This table contains minimum direct gaps of 10 crystals of space group R3m. The values come from TASK calculations run in GPAW. Prior to these calculations, all structures had been relaxed with PBE+D3(BJ). The column for mean atomic mass is computed from the formula alone.

<table>
<tr><th>crystal</th><th>minimum direct gap (eV)</th><th>mean atomic mass (u)</th></tr>
<tr><td>InSe</td><td>1.3</td><td>96.9</td></tr>
<tr><td>WTeS</td><td>1.8</td><td>114.5</td></tr>
<tr><td>GaSe</td><td>2.1</td><td>74.3</td></tr>
<tr><td>PdSO</td><td>1.2</td><td>51.5</td></tr>
<tr><td>InTe</td><td>1.1</td><td>121.2</td></tr>
<tr><td>LiInPCl</td><td>2.5</td><td>47.0</td></tr>
<tr><td>InS</td><td>1.8</td><td>73.4</td></tr>
<tr><td>MoS2</td><td>2.0</td><td>53.4</td></tr>
<tr><td>PtSO</td><td>1.9</td><td>81.0</td></tr>
<tr><td>BiSbTe2Se</td><td>0.5</td><td>133.0</td></tr>
</table>

The largest minimum direct gap in the table belongs to LiInPCl (2.5 eV), the smallest to BiSbTe2Se (0.5 eV). Minimum direct gap and mean atomic mass tend to move in opposite directions here. Crystals with a larger minimum direct gap mostly show a lower mean atomic mass. Compared with PdSO, PtSO has a larger minimum direct gap (1.9 eV against 1.2 eV) but a higher mean atomic mass (81.0 u against 51.5 u), contrary to the tendency.